Here we collect mean nearest-neighbour distance and minimum optical phonon frequency of 7 crystals of space group C2/m, each value calculated with PET-OMAD-S using UPET 0.3.1.

| crystal | mean nearest-neighbour distance (Å) | min. optical phonon at Γ (cm⁻¹) |
|---|---|---|
| Sc4AlInN6 | 2.160 | 141.54 |
| Sr2ZrHfN4 | 2.336 | 84.08 |
| AgAu6 | 2.868 | 57.63 |
| Sc3GaIn2N6 | 2.203 | 57.41 |
| Cu3AuSn4 | 2.587 | 50.66 |
| Sr3Nb4Pb3S16 | 2.401 | -48.61 |
| Ta4MoC5 | 2.174 | -50.33 |

The mean nearest-neighbour distance and the minimum optical phonon frequency vary here without any clear connection. Among these crystals, 3 contain nitrogen. Their minimum optical phonon frequency averages 94.34 cm⁻¹, while the rest average 2.34 cm⁻¹. We write imaginary phonon frequencies as negative values in the table. A structure with one of them is not stable in this form.